## Overview of the calculated mean nearest-neighbour distance and density of crystals that contain tantalum

Listed below are the mean nearest-neighbour distance and density of 8 crystals that contain tantalum, as calculated with PET-OMat-S in UPET. The mean atomic mass listed in the table is obtained from the formula alone, not from the calculations.

| crystal | mean nearest-neighbour distance (Å) | density (g/cm³) | mean atomic mass (u) |
|---|---|---|---|
| ScTaPb2S6 (C2/m) | 2.557 | 5.969 | 83.3 |
| DyTaO4 (P2/c) | 1.991 | 8.970 | 67.9 |
| TaMoSiC (R3m) | 2.280 | 9.641 | 79.2 |
| TaGaNi3Cu3 (Pmmm) | 2.533 | 10.250 | 77.2 |
| TaW3Mo2 (Amm2) | 2.744 | 15.657 | 154.1 |
| HfTa2 (cubic Laves) | 2.924 | 15.005 | 180.1 |
| Ta3NbW2C6 (P-62m) | 2.235 | 13.231 | 89.6 |
| Ba2LaTaO6 (Pmm2) | 2.158 | 6.129 | 69.1 |

In most cases, the mean nearest-neighbour distance is larger where the mean atomic mass is higher. An exception to this tendency is provided by Ta3NbW2C6 and TaGaNi3Cu3: Ta3NbW2C6 has the higher mean atomic mass of the two (89.6 u against 77.2 u), yet its mean nearest-neighbour distance (2.235 Å) is smaller than that of TaGaNi3Cu3 (2.533 Å). The largest mean nearest-neighbour distance in the table is found for HfTa2 (2.924 Å), and the smallest mean nearest-neighbour distance for DyTaO4 (1.991 Å).

These calculations leave open whether every crystal listed can actually be prepared. Some of them exist only on paper.